The table lists the densities of states near the Fermi level of 12 crystals of four elements, calculated with r2SCAN in VASP 6.6.1. All structures were first relaxed with rev-vdW-DF2. Unlike the other columns, the mean atomic mass is not a result of the calculations but of the formula.

```
crystal,DOS within 0.2 eV of the Fermi level (states/eV per atom),mean atomic mass (u)
TaNbTe3Se (P3m1),0.94,122.6
Sc2GeTe2S2 (R3m),0.68,68.8
CdSnPbTe4 (R3m),0.53,135.5
VGe2SbTe5 (P3m1),0.39,106.2
AlPd3Pb2Br2 (Imm2),0.34,115.1
MoSnSe2S2 (Cm),0.33,72.8
Cd2Si2Sb3I3 (Cm),0.29,102.7
CrBiS2Br2 (Pmm2),0.17,80.8
Si3GeSn2C4 (R3m),0.17,44.2
Hf2Si3GeC4 (R3m),0.16,56.2
Ge2BiSbS5 (R3m),0.11,70.7
AlB3Sb2N2 (Pmm2),0.09,41.4
```

Density of states near the Fermi level and mean atomic mass mostly rise together: a higher density of states near the Fermi level usually means a higher mean atomic mass. Counterexample: Sc2GeTe2S2 and Cd2Si2Sb3I3. Density of states near the Fermi level: 0.68 states/eV per atom and 0.29 states/eV per atom. Mean atomic mass: 68.8 u and 102.7 u. So Sc2GeTe2S2 has the higher density of states near the Fermi level and yet the lower mean atomic mass. Mean density of states near the Fermi level: 0.64 states/eV per atom for the 4 crystals that contain tellurium, 0.21 states/eV per atom for the rest. TaNbTe3Se has the highest density of states near the Fermi level in the table, 0.94 states/eV per atom, and AlB3Sb2N2 the lowest, 0.09 states/eV per atom.